## Point defects in crystals that contain tellurium compared by change in volume per atom and distance to the site's neighbours

The table below lists the change in volume per atom and distance to the site's neighbours of 7 point defects in crystals that contain tellurium, as calculated with r2SCAN+D3(BJ) in VASP.

| crystal | crystal structure | defect | change in volume (%) | mean distance to neighbours (Å) |
|---|---|---|---|---|
| TiTe2 | CdI2 type | Se-doped, cell of 27 atoms | -0.798 | 2.5473 |
| Hf3Te2 | I4/mmm | Se-doped, cell of 25 atoms | -1.088 | 2.7510 |
| Hf2TiTe2Se4 | P3m1 | 25% Br | -2.163 | 2.7641 |
| Te | P3_121 | 3.7% I | 1.856 | 3.0731 |
| InTe | P6_3/mmc | As-doped, cell of 32 atoms | -2.002 | 2.6168 |
| Mo4Te3S5 | P3m1 | Se-doped, cell of 48 atoms | 0.454 | 2.5485 |
| W3MoTe8 | Pm | 12.5% Br | -0.692 | 2.7817 |

The distance to the site's neighbours ranges from 2.5473 Å for Se-doped TiTe2 to 3.0731 Å for Te with 3.7% I. Comparing the distance to the site's neighbours with the change in volume per atom across the table reveals no evident trend.